Listed here are the lattice parameter b and shear modulus of 11 crystals of space group P1 that contain phosphorus, as obtained from SevenNet-0 calculations run in SevenNet.

```
crystal        b (Å)  shear modulus (GPa)
AlIn3Bi2P2      8.54                 12.0
Be2SiGeAs2P2    7.46                 23.2
Ga5InAs5P       7.07                 25.5
Al2In4SbAs4P    7.39                 20.1
Al4B4Sb2As5P    7.16                 30.8
Al4B4Sb2AsP5    7.01                 31.9
Al10GaInP6N6    6.72                 36.1
Ga3In3As5P      7.25                 22.3
Zn4Sn4Sb2AsP5   7.20                 17.7
Nb4As3P         6.91                 50.6
Al3GaIn2P2N4    6.03                 38.5
```

Of the crystals in the table, Nb4As3P has the highest shear modulus (50.6 GPa) and AlIn3Bi2P2 the lowest (12.0 GPa). On the whole, a higher shear modulus goes together with a smaller lattice parameter b in this table. Compare Be2SiGeAs2P2 with Zn4Sn4Sb2AsP5. The shear modulus of Be2SiGeAs2P2 is higher (23.2 GPa against 17.7 GPa), while its lattice parameter b is larger (7.46 Å against 7.20 Å), contrary to the tendency.